# Films that contain selenium compared by electron affinity, ionisation energy and minimum direct gap

Using SIESTA 5.4.2 at the LDA level, the electron affinity, ionisation energy and minimum direct gap were obtained for 15 films that contain selenium. They are listed below. The crystal structures had previously been relaxed with PBEsol.

```
crystal             crystal structure                     film  electron affinity (eV)  ionisation energy (eV)  minimum direct gap (eV)
Mg2SeS(010)                      Pmmn                   10.6 Å                   3.259                   5.164                    2.357
Mg4TeSe3(010)                      Cm                    6.5 Å                   3.410                   6.083                    2.683
SnPbSeS(11-20)                    R3m                    4.2 Å                   3.511                   4.785                    1.437
InAgSeS(11-20)                    R3m                    3.8 Å                   3.569                   6.243                    2.674
Pb5SeS4(010)                     Immm                   11.9 Å                   3.595                   4.655                    1.062
MgSe(10-10)                  wurtzite                   11.0 Å                   3.836                   6.466                    2.631
Mg5Zn10Te9Se6(100)                  –  11 Å, Se at the surface                   3.917                   5.570                    1.653
Zn2Cd3Se2S3(11-20)                R3m                    6.1 Å                   4.102                   6.053                    1.951
Cd3Hg2Se5(100)                  I-4m2                    4.3 Å                   4.117                   5.848                    1.731
GeSe(11-20)                       R3m                    3.9 Å                   4.220                   5.082                    0.953
Hg4TeSeS2(010)                     Cm                    6.5 Å                   4.227                   5.366                    1.139
Sb4Te5Se(010)                      Cm                    8.5 Å                   4.246                   4.979                    0.813
Cd2TeSe(11-20)                   P3m1                   13.3 Å                   4.352                   5.513                    1.161
Ag2Se(100)                 P2_12_12_1                    4.5 Å                   4.381                   5.764                    1.398
TeSe5(100)                         C2                   10.5 Å                   5.149                   5.863                    0.864
```

On the whole, the ionisation energy is higher where the minimum direct gap is larger. The tendency does not hold for Mg2SeS(010) and TeSe5(100). Although Mg2SeS(010) has the larger minimum direct gap of the two (2.357 eV, 0.864 eV), its ionisation energy of 5.164 eV is lower than the 5.863 eV of TeSe5(100). MgSe(10-10) has the highest ionisation energy in the table (6.466 eV) and Pb5SeS4(010) the lowest (4.655 eV).